The following table holds calculated outward shift of the neighbours and maximum shift of a host atom for 18 point defects in crystals that contain indium. We run all calculations with PBEsol in the unnamed code.

```
crystal	crystal structure	defect	mean outward shift of neighbours (Å)	max. shift of a host atom (Å)
InCu7O4	C2/m	In-on-Cu antisite (site 2 of 4), cell of 36 atoms	0.7	1.6
Al2Ga3InSb6	Cm	In-on-Sb antisite (site 3 of 4), cell of 36 atoms	0.0	0.1
In5Sb2AsP2	Cm	Sb vacancy (site 1 of 2), cell of 29 atoms	-0.5	0.7
In4Te3	R-3m	In vacancy (next to 6 Te), cell of 27 atoms	0.0	0.2
InTe	–	Te vacancy, sheet, cell of 35 atoms	-0.4	0.5
Sc2GaIn2N5	R3m	In vacancy (site 2 of 2), cell of 29 atoms	0.1	0.2
Ga2InP3	P6_3mc	P vacancy (next to 1 Ga and 3 In), cell of 35 atoms	-0.3	0.4
Hf4InN3	P6_3/mmc	In-on-Hf antisite (6-fold site), cell of 48 atoms	0.0	0.0
In7SbAs6	I-4m2	As-on-In antisite (site 4 of 4), cell of 28 atoms	0.0	0.1
Y3Sc4InN8	Pmmm	Y vacancy (site 2 of 3), cell of 31 atoms	0.1	0.1
Ca4In4SbAs3	R3m	Sb-on-Ca antisite (site 1 of 2), cell of 24 atoms	0.0	0.2
YIn5Co	P4/mmm	Co vacancy, cell of 27 atoms	0.0	0.0
In2AsN	R3m	In vacancy (3-fold site), cell of 51 atoms	0.5	0.6
AlGa3In2P6	P3m1	Ga vacancy (site 2 of 3), cell of 35 atoms	-0.1	0.2
Al2In5P5N2	Imm2	P-on-N antisite (next to 2 Al and 2 In), cell of 28 atoms	0.3	0.4
GaInP2	R-3m	Ga-on-P antisite, cell of 28 atoms	0.2	0.4
In3AsP2	P3m1	As vacancy, cell of 23 atoms	-0.2	0.3
AlGa3In2As6	Cm	As vacancy (site 6 of 6), cell of 35 atoms	-0.2	0.5
```

Across the table, outward shift of the neighbours and maximum shift of a host atom vary without a clear pattern between them. The 5 crystals that contain nitrogen have a mean outward shift of the neighbours of 0.2 Å, the others one of -0.1 Å.